The following table gives calculated values for the substitution energy and distance to the site's neighbours of 13 silver-doped crystals. All values come from r2SCAN calculations performed in the unnamed code.

| crystal | crystal structure | defect | substitution energy (eV) | mean distance to neighbours (Å) |
|---|---|---|---|---|
| WO3 | P4/ncc | Ag-doped, cell of 32 atoms | 14.6 | 1.9876 |
| BaTiO3 | Amm2 | Ag-doped, cell of 40 atoms | 11.4 | 2.1060 |
| TaC | rock salt | Ag-doped, cell of 54 atoms | 5.6 | 2.3455 |
| ZnS | zinc blende | Ag-doped, cell of 54 atoms | 2.7 | 2.4686 |
| MgCu3Se2S2 | P3m1 | Ag-doped, cell of 32 atoms | 3.4 | 2.4761 |
| Cu2ZnSnS4 | I-42m | Ag-doped, cell of 40 atoms | 0.5 | 2.5048 |
| MgHgS2 | Cm | Ag-doped, cell of 32 atoms | 4.0 | 2.5127 |
| ZnSnAs2 | I-42d | Ag-doped, cell of 32 atoms | 1.4 | 2.5424 |
| CuPd | CsCl type | Ag-doped, cell of 32 atoms | 0.1 | 2.6110 |
| CdHgTeS | R3m | Ag-doped, cell of 28 atoms | 1.4 | 2.6662 |
| ZnTe | wurtzite | Ag-doped, cell of 36 atoms | 1.4 | 2.7385 |
| VIr3 | I4/mmm | Ag-doped, cell of 32 atoms | 1.6 | 2.7639 |
| GaPt5P | P4/mmm | Ag-doped, cell of 28 atoms | 1.7 | 2.8407 |

A higher substitution energy is usually accompanied by a smaller distance to the site's neighbours in this table. An exception is Ag-doped GaPt5P compared with Ag-doped Cu2ZnSnS4. Its substitution energy is higher: 1.7 eV versus 0.5 eV. Its distance to the site's neighbours is larger: 2.8407 Å versus 2.5048 Å. Similarly, whereas Ag-doped VIr3 has a higher substitution energy than Ag-doped CuPd (1.6 eV and 0.1 eV respectively), the distance to the site's neighbours of Ag-doped VIr3 is larger than that of Ag-doped CuPd, with values of 2.7639 Å and 2.6110 Å. The extremes of the distance to the site's neighbours in this set are Ag-doped GaPt5P, at 2.8407 Å, and Ag-doped WO3, at 1.9876 Å, the former being the largest and the latter the smallest. Only neutral defects are treated, and the energies assume that atoms are exchanged with the pure elements.